**Crystals that contain indium: mean nearest-neighbour distance and estimated Vickers hardness**

The table lists the mean nearest-neighbour distance and estimated Vickers hardness of 11 crystals that contain indium. All values were calculated with PET-OMAD-S in UPET 0.3.1.

```json
[
  {"crystal": "In4Sb3P", "structure": "Pmm2", "mean nearest-neighbour distance (Å)": 2.6892, "estimated Vickers hardness (GPa)": 3},
  {"crystal": "In6SbAs2P3", "structure": "P-4m2", "mean nearest-neighbour distance (Å)": 2.5963, "estimated Vickers hardness (GPa)": 4},
  {"crystal": "GaIn4Sb3AsP", "structure": "Cm", "mean nearest-neighbour distance (Å)": 2.5913, "estimated Vickers hardness (GPa)": 3},
  {"crystal": "Ga2In4Sb3P3", "structure": "P3m1", "mean nearest-neighbour distance (Å)": 2.5589, "estimated Vickers hardness (GPa)": 4},
  {"crystal": "AlIn2As3", "structure": "Imm2", "mean nearest-neighbour distance (Å)": 2.5167, "estimated Vickers hardness (GPa)": 4},
  {"crystal": "Al2In3P5", "structure": "I-4m2", "mean nearest-neighbour distance (Å)": 2.4592, "estimated Vickers hardness (GPa)": 5},
  {"crystal": "In4As3N", "structure": "P-43m", "mean nearest-neighbour distance (Å)": 2.3857, "estimated Vickers hardness (GPa)": 4},
  {"crystal": "Ga3InB2P6", "structure": "P3m1", "mean nearest-neighbour distance (Å)": 2.1771, "estimated Vickers hardness (GPa)": 7},
  {"crystal": "Al2In4PN5", "structure": "Cm", "mean nearest-neighbour distance (Å)": 2.0687, "estimated Vickers hardness (GPa)": 8},
  {"crystal": "AlGa2In3N6", "structure": "Cm", "mean nearest-neighbour distance (Å)": 1.9830, "estimated Vickers hardness (GPa)": 11},
  {"crystal": "Al2Ga3InN6", "structure": "Cm", "mean nearest-neighbour distance (Å)": 1.9286, "estimated Vickers hardness (GPa)": 14}
]
```

Crystals with a larger mean nearest-neighbour distance mostly have a lower estimated Vickers hardness. In6SbAs2P3 is an exception. Its mean nearest-neighbour distance is larger than that of GaIn4Sb3AsP (2.5963 Å against 2.5913 Å). But its estimated Vickers hardness is higher: 4 GPa against 3 GPa. The mean nearest-neighbour distance ranges from 1.9286 Å for Al2Ga3InN6 to 2.6892 Å for In4Sb3P.